This table collects PBE+D3(BJ) results for the minimum direct gap, electron affinity and ionisation energy of 12 films that contain tellurium. I performed the calculations with GPAW 26.7.0. The geometries come from an earlier relaxation with PBE, not from the method used for the properties.

| crystal | crystal structure | film | minimum direct gap (eV) | electron affinity (eV) | ionisation energy (eV) |
|---|---|---|---|---|---|
| MgTe2(111) | Pa-3 | 12.3 Å | 0.68 | 4.8 | 5.52 |
| Hg3TeSe2(010) | Imm2 | 6.8 Å | 0.57 | 4.5 | 5.08 |
| MgTe(10-10) | – | 7 Å, Te at the surface | 1.82 | 4.3 | 5.79 |
| CdSnTe3(11-20) | R3m | 8.8 Å | 0.91 | 4.0 | 4.80 |
| BiSb3Te3Se3(010) | Cm | 8.3 Å | 1.06 | 3.7 | 4.68 |
| Zn4TeS3(10-10) | – | 13 Å, Te at the surface | 0.76 | 3.7 | 4.45 |
| CdTe(11-20) | wurtzite | 7.0 Å | 1.82 | 3.6 | 5.46 |
| ZnCdTe2(11-20) | P3m1 | 6.8 Å | 1.87 | 3.6 | 5.48 |
| Cd3TeSeS(11-20) | P3m1 | 4.4 Å | 2.18 | 3.5 | 5.68 |
| Sb4Te3Se3(010) | C2/m | 4.2 Å | 1.59 | 3.4 | 4.86 |
| MgCd2Te3(11-20) | P3m1 | 4.6 Å | 2.41 | 3.1 | 5.55 |
| ZnTe(110) | zinc blende | 4.4 Å | 2.35 | 3.1 | 5.42 |

A larger minimum direct gap mostly goes along with a smaller electron affinity in this set. An exception: MgTe(10-10) has a larger minimum direct gap than BiSb3Te3Se3(010) (1.82 eV against 1.06 eV), yet its electron affinity of 4.3 eV is larger than the 3.7 eV of BiSb3Te3Se3(010). The tendency fails as well for ZnCdTe2(11-20) against Sb4Te3Se3(010): the minimum direct gap is larger for ZnCdTe2(11-20) (1.87 eV vs. 1.59 eV), but the electron affinity of ZnCdTe2(11-20) is larger (3.6 eV vs. 3.4 eV).